Mean nearest-neighbour distance, Fermi velocity and density of states near the Fermi level of crystals of two elements

The table below lists the mean nearest-neighbour distance, Fermi velocity and density of states near the Fermi level of 12 crystals of two elements, calculated with PBEsol in VASP. The mean atomic mass needs no calculation, since it follows from the formula alone.

```
crystal           mean nearest-neighbour distance (Å)  mean Fermi velocity (×10⁵ m/s)  mean atomic mass (u)  DOS within 0.2 eV of the Fermi level (states/eV per atom)
AgAu (NiAs type)                                 2.73                           8.107                   152                                                       0.28
InCu (Imma)                                      2.61                          10.771                    89                                                       0.28
GaSb (P6/mmm)                                    2.86                          11.607                    96                                                       0.46
PdBi (rock salt)                                 2.82                          10.666                   158                                                       0.51
ZrAg2 (I4/mmm)                                   2.87                           2.559                   102                                                       0.53
NiB (NiAs type)                                  1.92                           3.903                    35                                                       0.55
NbCd (Pmma)                                      2.79                           3.833                   103                                                       0.78
GdGa (R-3m)                                      3.01                           4.697                   113                                                       0.79
VPt3 (I4/mmm)                                    2.71                           3.087                   159                                                       0.93
TiPd (P2_1/m)                                    2.67                           2.983                    77                                                       1.07
TiBi (rock salt)                                 2.84                           2.950                   128                                                       1.27
CuRu (Cmmm)                                      2.55                           3.542                    82                                                       1.28
```

Crystals with a higher Fermi velocity tend to have a lower density of states near the Fermi level, although the trend is not perfect. The trend does not hold everywhere. Compare CuRu and ZrAg2, with a Fermi velocity of 3.542 ×10⁵ m/s and 2.559 ×10⁵ m/s respectively. Although CuRu has the higher Fermi velocity, its density of states near the Fermi level of 1.28 states/eV per atom is higher than the 0.53 states/eV per atom found for ZrAg2. The Fermi velocity ranges from 2.559 ×10⁵ m/s for ZrAg2 to 11.607 ×10⁵ m/s for GaSb.